# Calculated outward shift of the neighbours, maximum shift of a host atom and defect formation energy for phosphorus vacancies

We calculated outward shift of the neighbours, maximum shift of a host atom and defect formation energy for 15 phosphorus vacancies with MACE-MPA-0, using MACE 0.3.16. The table gives the results.

```json
[
  {"crystal": "TaP2", "crystal structure": "I4/mmm", "defect": "P vacancy, cell of 26 atoms", "mean outward shift of neighbours (Å)": -0.012, "max. shift of a host atom (Å)": 0.367, "defect formation energy (eV)": -0.3},
  {"crystal": "Al2GaIn3P6", "crystal structure": "P3m1", "defect": "P vacancy (site 3 of 6), cell of 35 atoms", "mean outward shift of neighbours (Å)": -0.421, "max. shift of a host atom (Å)": 0.450, "defect formation energy (eV)": 1.4},
  {"crystal": "MgGeP2", "crystal structure": "I-42d", "defect": "P vacancy, cell of 31 atoms", "mean outward shift of neighbours (Å)": -0.197, "max. shift of a host atom (Å)": 0.344, "defect formation energy (eV)": 1.4},
  {"crystal": "Co3Ni3P4", "crystal structure": "Pmm2", "defect": "P vacancy (next to 4 Co and 3 Ni), cell of 29 atoms", "mean outward shift of neighbours (Å)": 0.102, "max. shift of a host atom (Å)": 0.284, "defect formation energy (eV)": 1.8},
  {"crystal": "AlGaPN", "crystal structure": "R3m", "defect": "P vacancy, cell of 27 atoms", "mean outward shift of neighbours (Å)": -0.286, "max. shift of a host atom (Å)": 0.342, "defect formation energy (eV)": 1.9},
  {"crystal": "LiNi2P2", "crystal structure": "I4/mmm", "defect": "P vacancy, cell of 24 atoms", "mean outward shift of neighbours (Å)": 0.048, "max. shift of a host atom (Å)": 0.160, "defect formation energy (eV)": 2.0},
  {"crystal": "AlP", "crystal structure": "Imm2", "defect": "P vacancy, −1% biaxial strain in the (110) plane, cell of 31 atoms", "mean outward shift of neighbours (Å)": -0.350, "max. shift of a host atom (Å)": 0.390, "defect formation energy (eV)": 2.0},
  {"crystal": "TiOsP", "crystal structure": "P-62m", "defect": "P vacancy (next to 6 Os and 3 Ti), cell of 26 atoms", "mean outward shift of neighbours (Å)": -0.122, "max. shift of a host atom (Å)": 0.202, "defect formation energy (eV)": 2.3},
  {"crystal": "Y3TlP4", "crystal structure": "Pm-3m", "defect": "P vacancy (next to 6 Y), cell of 31 atoms", "mean outward shift of neighbours (Å)": 0.114, "max. shift of a host atom (Å)": 0.114, "defect formation energy (eV)": 2.6},
  {"crystal": "Ga3As2P", "crystal structure": "P3m1", "defect": "P vacancy, cell of 23 atoms", "mean outward shift of neighbours (Å)": -0.341, "max. shift of a host atom (Å)": 0.805, "defect formation energy (eV)": 2.6},
  {"crystal": "InPt5P", "crystal structure": "P4/mmm", "defect": "P vacancy, cell of 27 atoms", "mean outward shift of neighbours (Å)": -0.057, "max. shift of a host atom (Å)": 0.057, "defect formation energy (eV)": 2.8},
  {"crystal": "Ga6AsP5", "crystal structure": "P3m1", "defect": "P vacancy (site 2 of 5), cell of 35 atoms", "mean outward shift of neighbours (Å)": -0.330, "max. shift of a host atom (Å)": 0.408, "defect formation energy (eV)": 2.8},
  {"crystal": "TaNbP2", "crystal structure": "Cm", "defect": "P vacancy (site 6 of 6), cell of 35 atoms", "mean outward shift of neighbours (Å)": 0.017, "max. shift of a host atom (Å)": 0.036, "defect formation energy (eV)": 3.4},
  {"crystal": "Al3As2P", "crystal structure": "Imm2", "defect": "P vacancy, cell of 29 atoms", "mean outward shift of neighbours (Å)": -0.282, "max. shift of a host atom (Å)": 0.327, "defect formation energy (eV)": 3.6},
  {"crystal": "BP", "crystal structure": "wurtzite", "defect": "P vacancy, cell of 35 atoms", "mean outward shift of neighbours (Å)": 0.284, "max. shift of a host atom (Å)": 0.288, "defect formation energy (eV)": 3.6}
]
```

The outward shift of the neighbours ranges from -0.421 Å for the P vacancy in Al2GaIn3P6 to 0.284 Å for the P vacancy in BP. Crystals with a larger outward shift of the neighbours mostly have a smaller maximum shift of a host atom. The P vacancy in BP departs from this. Its outward shift of the neighbours is larger than that of the P vacancy in InPt5P (0.284 Å against -0.057 Å), yet its maximum shift of a host atom is larger (0.288 Å against 0.057 Å). The P vacancy in TaP2 is a further exception: its outward shift of the neighbours is larger than that of the P vacancy in Al3As2P (-0.012 Å against -0.282 Å), yet its maximum shift of a host atom is larger (0.367 Å against 0.327 Å). Of the crystals listed, 4 contain gallium. Their mean outward shift of the neighbours is -0.345 Å, compared with -0.041 Å for the others. Defect energies are for neutral defects, with atoms exchanged with the pure elements.